## Point defects in crystals that contain carbon compared by distance to the site's neighbours, change in volume per atom and substitution energy

These 10 point defects in crystals that contain carbon are listed with their distance to the site's neighbours, change in volume per atom and substitution energy, which we calculated with PET-OMat-S in UPET 0.3.1.

```
crystal    crystal structure                                                            defect  mean distance to neighbours (Å)  change in volume (%)  substitution energy (eV)
HfTa3C4                 R-3m  N-doped, +3% biaxial strain in the (111) plane, cell of 32 atoms                            2.340                 −0.11                     −1.18
TaC                rock salt                                        Sc-doped, cell of 54 atoms                            2.275                  0.27                     −1.03
MoSiC2                  P3m1                                         P-doped, cell of 32 atoms                            2.351                  2.46                     −0.24
GeC              zinc blende                                        Al-doped, cell of 32 atoms                            2.017                  0.32                     −0.20
SiGe2C                  P3m1                                         P-doped, cell of 36 atoms                            1.874                 −0.01                     −0.12
Nb4C3                   R-3m                                         B-doped, cell of 28 atoms                            2.279                  0.56                      0.14
Al2TeC                   R3m                                        Cd-doped, cell of 64 atoms                            2.193                  0.53                      1.31
C                    diamond                                         P-doped, cell of 54 atoms                            1.701                  2.42                      2.63
SiC              zinc blende                                        Pt-doped, cell of 32 atoms                            2.045                  1.71                      4.71
Ta2WMo2C5               P3m1                                        Bi-doped, cell of 40 atoms                            2.426                  2.47                      7.68
```

Crystals with a higher substitution energy tend to have a larger change in volume per atom as well, though not in every case. Cd-doped Al2TeC breaks this: its substitution energy is higher than that of P-doped MoSiC2, 1.31 eV against −0.24 eV, yet its change in volume per atom is smaller, 0.53 % against 2.46 %.

The defects are neutral, and their energies refer to atoms exchanged with the pure elements.